**Results for crystals with the fcc structure: elastic constant C12, elastic constant C11 and elastic constant C44**

The calculations used optB88-vdW as implemented in VASP. They were carried out for 8 crystals with the fcc structure. The table gives the resulting elastic constant C12, elastic constant C11 and elastic constant C44.

| crystal | C12 (GPa) | C11 (GPa) | C44 (GPa) |
|---|---|---|---|
| Al | 58 | 91.6 | 21.20 |
| Zr | 81 | 117.2 | 46.06 |
| Ag | 88 | 117.6 | 41.82 |
| Hf | 88 | 144.6 | 63.06 |
| Au | 137 | 156.6 | 24.77 |
| Ni | 162 | 274.5 | 121.41 |
| Pt | 221 | 300.4 | 57.56 |
| Rh | 183 | 414.3 | 181.81 |

- Rh has the highest elastic constant C11 of the table, 414.3 GPa. Al has the lowest, 91.6 GPa.
- The elastic constant C12 and the elastic constant C11 tend to rise together. This holds for most, though not necessarily all, entries.
- An exception appears with Pt and Rh. With 221 GPa, Pt has the higher elastic constant C12, while Rh has 183 GPa. The elastic constant C11 of Pt, 300.4 GPa, is lower than the 414.3 GPa of Rh.